## Crystals of three elements: bulk modulus, shear modulus and formation energy

The table lists 10 crystals of three elements with their bulk modulus, shear modulus and formation energy. All values were calculated with PBEsol in Quantum ESPRESSO 7.5.

| crystal | structure | bulk modulus (GPa) | shear modulus (GPa) | formation energy (eV/atom) |
|---|---|---|---|---|
| LiFeN | P6_3mc | 103 | 48.18 | −0.41 |
| Pb2TeS | P4/mmm | 52 | 28.57 | −0.38 |
| Hg2SeS | P4/mmm | 77 | 23.85 | −0.07 |
| Li4ICl3 | Pm-3m | 30 | 19.19 | −1.69 |
| YGaN2 | P4/mmm | 170 | 107.37 | −0.78 |
| GaBP2 | Pmc2_1 | 117 | 85.45 | −0.25 |
| BaCdF4 | R-3m | 79 | 14.21 | −2.96 |
| Al2GaN3 | Immm | 254 | 197.11 | −0.99 |
| NaInF4 | R-3m | 63 | 26.34 | −2.61 |
| NbSi3N4 | Pm-3m | 206 | 76.01 | −0.04 |

- Of all crystals here, Al2GaN3 has the highest bulk modulus. Its value is 254 GPa. The lowest bulk modulus belongs to Li4ICl3, with 30 GPa.
- The table shows a trend. When the shear modulus is higher, the bulk modulus is mostly higher too.
- Among the departures from this tendency is Pb2TeS. Its shear modulus of 28.57 GPa exceeds the 14.21 GPa of BaCdF4, whereas its bulk modulus (52 GPa) is lower than the 79 GPa found for BaCdF4.
- Of the crystals here, 4 contain nitrogen. For them the mean bulk modulus is 183 GPa, against 70 GPa for the others.